# Calculated effective hole mass, heat capacity at 300 K and basal-plane phonon-limited electron mobility at 300 K of crystals with the wurtzite structure

Table contents: effective hole mass, heat capacity at 300 K and basal-plane phonon-limited electron mobility at 300 K of 6 crystals with the wurtzite structure, from PBEsol calculations performed with Quantum ESPRESSO. The mobility also draws on other calculations: HSE06 bands from VASP, and GGA electron–phonon couplings from Quantum ESPRESSO.

| crystal | hole mass (mₑ) | isobaric heat capacity at 300 K (J/(K·mol of atoms)) | basal-plane phonon-limited electron mobility at 300 K (cm²/(V s)) |
|---|---|---|---|
| CdS | 0.310 | 23 | 395.45 |
| AlP | 0.434 | 21 | 398.12 |
| GaP | 0.257 | 22 | 170.13 |
| CdTe | 0.160 | 24 | 1261.57 |
| BeO | 1.031 | 13 | 457.45 |
| CdSe | 0.158 | 24 | 720.47 |

Crystals with a larger effective hole mass tend to have a lower heat capacity at 300 K. Compared with GaP, CdS has a larger effective hole mass (0.310 mₑ against 0.257 mₑ), while its heat capacity at 300 K is higher (23 J/(K·mol of atoms) against 22 J/(K·mol of atoms)). The heat capacity at 300 K averages 24 J/(K·mol of atoms) over the 3 entries that contain cadmium and 19 J/(K·mol of atoms) over all other entries.